For 11 crystals that contain cadmium I calculated the density, band gap and volume per atom with SCAN+rVV10, using VASP, and collected the results below.

```json
[
  {"crystal": "CdPbS2", "structure": "C2/m", "density (g/cm³)": 6.903, "band gap (eV)": 0.880, "volume per atom (Å³)": 23.1},
  {"crystal": "CdSe", "structure": "P6_3/mmc", "density (g/cm³)": 5.864, "band gap (eV)": 0.595, "volume per atom (Å³)": 27.1},
  {"crystal": "CdAg2GeTe4", "structure": "I-42m", "density (g/cm³)": 6.048, "band gap (eV)": 0.000, "volume per atom (Å³)": 31.3},
  {"crystal": "CdSiP2", "structure": "I-42d", "density (g/cm³)": 4.013, "band gap (eV)": 1.568, "volume per atom (Å³)": 20.9},
  {"crystal": "CdAg2SiTe4", "structure": "I-42m", "density (g/cm³)": 5.877, "band gap (eV)": 0.486, "volume per atom (Å³)": 30.6},
  {"crystal": "Cd2TeSe", "structure": "I-42d", "density (g/cm³)": 5.728, "band gap (eV)": 0.909, "volume per atom (Å³)": 31.3},
  {"crystal": "Ba4CdO5", "structure": "I4/m", "density (g/cm³)": 6.401, "band gap (eV)": 2.582, "volume per atom (Å³)": 19.2},
  {"crystal": "CdSe", "structure": "zinc blende", "density (g/cm³)": 5.596, "band gap (eV)": 0.916, "volume per atom (Å³)": 28.4},
  {"crystal": "Cd4Te3S", "structure": "P-43m", "density (g/cm³)": 5.631, "band gap (eV)": 0.861, "volume per atom (Å³)": 31.9},
  {"crystal": "CdSe", "structure": "wurtzite", "density (g/cm³)": 5.594, "band gap (eV)": 0.975, "volume per atom (Å³)": 28.4},
  {"crystal": "MgCd2S3", "structure": "Immm", "density (g/cm³)": 4.961, "band gap (eV)": 1.090, "volume per atom (Å³)": 19.3}
]
```

Of all the crystals here, CdAg2GeTe4 has the smallest band gap, 0.000 eV, and Ba4CdO5 the largest, 2.582 eV. On the whole, band gap goes down as volume per atom goes up: where the volume per atom is larger, the band gap tends to be smaller. This does not hold for Cd2TeSe and CdSe (P6_3/mmc), though: the volume per atom of Cd2TeSe is larger (31.3 Å³ compared with 27.1 Å³), yet its band gap is larger than that of CdSe (P6_3/mmc) (0.909 eV compared with 0.595 eV). Look at Ba4CdO5 and MgCd2S3: volume per atom of 19.2 Å³ and 19.3 Å³, nearly equal, band gap of 2.582 eV and 1.090 eV, clearly not.